The table lists the change in volume per atom and maximum gap near the Fermi level of 17 point defects in crystals that contain oxygen. All values were calculated with r2SCAN+rVV10 in the unnamed plane-wave code.

| crystal | crystal structure | defect | change in volume (%) | max. gap near the Fermi level (eV) |
|---|---|---|---|---|
| GeO2 | rutile | Te-doped, cell of 24 atoms | 6.90 | 0.95 |
| Ca2Ga2O5 | Ima2 | Pb-doped, cell of 36 atoms | 5.00 | 1.61 |
| BaSrTi2O6 | R3m | Bi-doped, cell of 40 atoms | 4.62 | 0.99 |
| CaV2O6 | C2/m | Se-doped, cell of 54 atoms | 4.56 | 1.90 |
| MgAl2O4 | Cmcm | 4.17% S | 4.50 | 5.38 |
| MgZn3O4 | P-4m2 | P-doped, cell of 32 atoms | 3.47 | 0.53 |
| ScTaO4 | P2/c | Y-doped, cell of 24 atoms | 2.28 | 4.69 |
| InO | I4/mmm | 5.56% Pb | 2.08 | 0.70 |
| AlAgO2 | Pna2_1 | Ga-doped, cell of 32 atoms | 0.82 | 1.17 |
| CaCO3 | R-3c | F-doped, cell of 40 atoms | 0.34 | 4.52 |
| ZnO | wurtzite | 12.5% Al | -0.12 | 1.28 |
| Bi2SeO2 | I4/mmm | Li-doped, cell of 25 atoms | -0.36 | 1.22 |
| Y2O3 | C2/m | Lu-doped, cell of 30 atoms | -0.59 | 4.55 |
| SnPb3O6 | R-3 | As-doped, cell of 40 atoms | -1.67 | 0.57 |
| SnPb3O4 | I4mm | Sb-doped, cell of 32 atoms | -2.09 | 0.91 |
| BiFeO3 | R3c | Mn-doped, cell of 30 atoms | -3.00 | 0.83 |
| Ta2O5 | Pmmn | 25% Al | -3.73 | 1.57 |

No clear relation between the maximum gap near the Fermi level and the change in volume per atom is apparent in these data. The maximum gap near the Fermi level is largest for MgAl2O4 with 4.17% S and smallest for P-doped MgZn3O4.